**Table of shear modulus, volume per atom and elastic constant C12 for crystals that contain scandium**

For 14 crystals that contain scandium, the shear modulus, volume per atom and elastic constant C12 given here come from PBE calculations run in VASP.

```
crystal             shear modulus (GPa)  volume per atom (Å³)  C12 (GPa)
ScAsO4 (I-4)                          8                  23.1         -4
Sc2PBrCl2 (P4/mmm)                   34                  24.1         23
ScN (zinc blende)                    45                  14.7        125
Sc3TlC (Pm-3m)                       82                  18.9         40
ScGaAu2O4 (P-3m1)                    47                  13.4         79
Sc5AlN6 (P31m)                       69                  13.0        163
ScCuTe2 (P3m1)                       23                  26.4         41
YSc4N5 (I4/m)                       143                  12.2         92
Sc2AlInN4 (P3m1)                     56                  13.9        111
Sc3BePS4 (P-43m)                     34                  19.7         67
ScZn2Au (Heusler)                    36                  16.6         90
Ba2ScTaO6 (P4/mmm)                   93                  14.4         84
ScAgS2 (R3m)                         24                  21.1         40
YScN2 (P4/nmm)                      130                  13.2         76
```

Among these crystals, the highest elastic constant C12 belongs to Sc5AlN6 and the lowest elastic constant C12 to ScAsO4. In general, the elastic constant C12 is lower where the volume per atom is larger.

Compare ScN with YScN2: the volume per atom is 14.7 Å³ against 13.2 Å³, while the elastic constant C12 is 125 GPa against 76 GPa, so the elastic constant C12 of ScN is higher despite its larger volume per atom. ScCuTe2 and ScAsO4 likewise break the trend. The volume per atom of ScCuTe2 is larger, at 26.4 Å³ compared with 23.1 Å³, whereas its elastic constant C12 is higher: 41 GPa against -4 GPa for ScAsO4. The mean elastic constant C12 is 113 GPa for the 5 crystals that contain nitrogen and 51 GPa for all others. Sc5AlN6 and YScN2 have nearly the same volume per atom (13.0 Å³ and 13.2 Å³) but clearly different elastic constants C12 (163 GPa and 76 GPa).

With PBE, calculated volumes tend to be slightly too large. The densities are correspondingly slightly too low.